### Table of calculated elastic constant C13, bulk modulus, phonon-limited resistivity at 300 K and shear modulus: crystals of space group P4mm that contain rhodium

This table gives calculated values, not measured ones: the elastic constant C13, bulk modulus, phonon-limited resistivity at 300 K and shear modulus of 9 crystals of space group P4mm that contain rhodium, obtained with PBEsol in the unnamed plane-wave code.

\begin{tabular}{lrrrr}
\hline
crystal & C13 (GPa) & bulk modulus (GPa) & resistivity from phonons at 300 K (μΩ cm) & shear modulus (GPa) \\
\hline
PtRhIr2 & 234.8 & 333.9 & 7.04 & 179.3 \\
Al3NiRhRu & 128.9 & 199.0 & 8.46 & 113.0 \\
Al3PtRhRu & 135.5 & 212.7 & 8.98 & 99.9 \\
PtRhRu2 & 217.0 & 316.2 & 9.97 & 181.1 \\
PtRhMo2 & 219.0 & 283.2 & 12.55 & 103.2 \\
Al3NiPtRh & 178.8 & 194.6 & 13.29 & 67.0 \\
NbAlCuRh & 148.1 & 189.5 & 27.35 & 92.6 \\
TiTaAlRh & 119.6 & 168.6 & 41.19 & 86.4 \\
TaAl3Rh2 & 151.4 & 180.0 & 56.17 & 73.7 \\
\hline
\end{tabular}

Where the bulk modulus is higher, the phonon-limited resistivity at 300 K is mostly lower. The tendency does not hold between PtRhRu2 and Al3NiRhRu: the bulk modulus is 316.2 GPa for PtRhRu2 and 199.0 GPa for Al3NiRhRu, but the phonon-limited resistivity at 300 K is 9.97 μΩ cm for PtRhRu2 and 8.46 μΩ cm for Al3NiRhRu, so PtRhRu2 has the higher phonon-limited resistivity at 300 K.

PtRhIr2 marks the lower end of the phonon-limited resistivity at 300 K values with 7.04 μΩ cm, and TaAl3Rh2 the upper end with 56.17 μΩ cm. Averaged over the 5 crystals that contain platinum, the phonon-limited resistivity at 300 K is 10.37 μΩ cm, compared with 33.29 μΩ cm for the rest.